This table lists the defect formation energy and maximum gap near the Fermi level of 9 point defects in crystals that contain magnesium. All values were calculated with PBE in Quantum ESPRESSO.

| crystal | crystal structure | defect | defect formation energy (eV) | max. gap near the Fermi level (eV) |
|---|---|---|---|---|
| Mg2SiGeO6 | R3 | Si-on-Ge antisite, cell of 40 atoms | −2.9 | 4.50 |
| Mg2ZnCdTe4 | P3m1 | Cd vacancy, cell of 31 atoms | 2.6 | 1.20 |
| MgZnCdO3 | P3m1 | Zn-on-Mg antisite, cell of 24 atoms | 2.8 | 0.56 |
| MgZnF4 | Cmmm | H interstitial, −2% biaxial strain in the (001) plane, cell of 25 atoms | 3.0 | 1.99 |
| Mg2Zn3CdO6 | P3m1 | Cd-on-Mg antisite (site 1 of 2), cell of 36 atoms | 3.3 | 0.65 |
| Mg3Zn4CdO8 | Pm | O vacancy (site 4 of 6), cell of 31 atoms | 3.5 | 1.88 |
| Mg5CdO6 | C2/m | Mg vacancy (site 2 of 3), cell of 35 atoms | 7.5 | 2.84 |
| MgH2SeO5 | C2/c | Se-on-Mg antisite, cell of 36 atoms | 7.5 | 1.65 |
| BaSrMgWO6 | F-43m | Sr vacancy, cell of 39 atoms | 8.2 | 2.95 |

- In this set, the Si-on-Ge antisite in Mg2SiGeO6 has the largest maximum gap near the Fermi level: 4.50 eV. The Zn-on-Mg antisite in MgZnCdO3 lies at the other end, with 0.56 eV.
- Look at the defect formation energy and maximum gap near the Fermi level columns side by side. No clear trend appears in this set.
- The mean maximum gap near the Fermi level is 1.26 eV for the 5 crystals that contain zinc. It is 2.98 eV for the others in the table.

The defect energies refer to exchange of atoms with the pure elements. The defects themselves are neutral.